For 7 sulfur-doped crystals, the distance to the site's neighbours and maximum atomic spin moment below were calculated with PBEsol using VASP 6.6.1.

| crystal | crystal structure | defect | mean distance to neighbours (Å) | max. spin moment of an atom (μB) |
|---|---|---|---|---|
| TiSi5N8 | Pm | S-doped, cell of 28 atoms | 2.17 | 0.531 |
| MnCr2O4 | I4_1md | S-doped, cell of 28 atoms | 2.27 | 4.222 |
| Ti2CrCN2 | P-3m1 | S-doped, cell of 24 atoms | 2.31 | 2.248 |
| MgF2 | P4_2/mnm | S-doped, −1% biaxial strain in the (001) plane, cell of 24 atoms | 2.33 | 0.506 |
| Li5AgCl6 | P-3m1 | S-doped, cell of 48 atoms | 2.50 | 0.350 |
| SrF2 | fluorite | S-doped, cell of 24 atoms | 2.70 | 0.475 |
| Na3ClO | Pm-3m | S-doped, cell of 40 atoms | 3.07 | 0.129 |

The largest distance to the site's neighbours belongs to S-doped Na3ClO (3.07 Å), the smallest distance to the site's neighbours to S-doped TiSi5N8 (2.17 Å). Crystals with a larger distance to the site's neighbours mostly have a smaller maximum atomic spin moment. S-doped MnCr2O4 and S-doped TiSi5N8 run against the tendency. S-doped MnCr2O4 has the larger distance to the site's neighbours, 2.27 Å against 2.17 Å, yet the larger maximum atomic spin moment, 4.222 μB against 0.531 μB.